This table holds calculated values of density, density of states near the Fermi level and mean nearest-neighbour distance for 10 crystals that contain indium. The calculations used r2SCAN and were run in VASP.

```
crystal       structure  density (g/cm³)  DOS within 0.2 eV of the Fermi level (states/eV per atom)  mean nearest-neighbour distance (Å)
InPt3        Cu3Au type           17.917                                                       0.73                                2.841
LuIn3        Cu3Au type            9.073                                                       0.40                                3.227
InAgAu     half-Heusler           10.479                                                       0.38                                2.785
InAu              P-3m1           10.973                                                       0.37                                2.782
In4Sb3N           P-43m            5.954                                                       0.37                                2.477
InAuSn           P4/nmm            9.734                                                       0.36                                2.873
InHgO            P4/mmm            9.447                                                       0.34                                2.443
InCu              P-3m1            7.863                                                       0.34                                2.562
InCuAg2Au           R3m           11.226                                                       0.28                                2.772
ScInBiN3           I4mm            8.084                                                       0.07                                2.253
```

Crystals with a higher density of states near the Fermi level mostly have a larger mean nearest-neighbour distance as well. InAgAu and InAuSn go against this tendency. InAgAu has the higher density of states near the Fermi level (0.38 states/eV per atom against 0.36 states/eV per atom), yet its mean nearest-neighbour distance, 2.785 Å, is smaller than that of InAuSn, 2.873 Å. No crystal in the table exceeds the density of states near the Fermi level of InPt3, and none falls below that of ScInBiN3.